Point defects in crystals that contain silicon: change in volume per atom and distance to the site's neighbours

The table lists the change in volume per atom and distance to the site's neighbours of 13 point defects in crystals that contain silicon, calculated with PET-OMat-S in UPET.

```
crystal	crystal structure	defect	change in volume (%)	mean distance to neighbours (Å)
Ti2CoNiSi2	Pmn2_1	12.5% Hf	1.5	2.7628
SiGe2Sn	P3m1	12.5% Bi	1.2	2.7559
ZrTiSi2	P2_1/m	12.5% Zn, +1% biaxial strain in the (100) plane	0.9	2.7170
W2MoSi6	Fmmm	Zr-doped, cell of 27 atoms	2.1	2.6885
SiSn	P3m1	25% Al	2.0	2.6370
BaSi2	Pnma	V-doped, cell of 24 atoms	-0.7	2.6154
Si3Ge	R3m	Sb-doped, +1.5% biaxial strain in the (0001) plane, cell of 28 atoms	0.8	2.5897
Ni4Si3Ge	Pmm2	16.7% As	2.5	2.5573
Si11Ge	P3m1	P-doped, cell of 48 atoms	-0.4	2.3716
Mg2SiO4	spinel	Ag-doped, cell of 56 atoms	1.5	2.2466
HfSiO4	Cmmm	6.25% P	5.5	2.0562
Ni2SiO4	spinel	Ga-doped, cell of 28 atoms	2.1	1.8800
Si2GeN4	P2_1/m	O-doped, cell of 28 atoms	0.2	1.8294
```

The change in volume per atom says little about the distance to the site's neighbours in this set of crystals. Ti2CoNiSi2 with 12.5% Hf tops the table in distance to the site's neighbours with 2.7628 Å, while O-doped Si2GeN4 is at the bottom with 1.8294 Å. The 3 crystals that contain oxygen have a mean distance to the site's neighbours of 2.0609 Å, the others one of 2.5525 Å.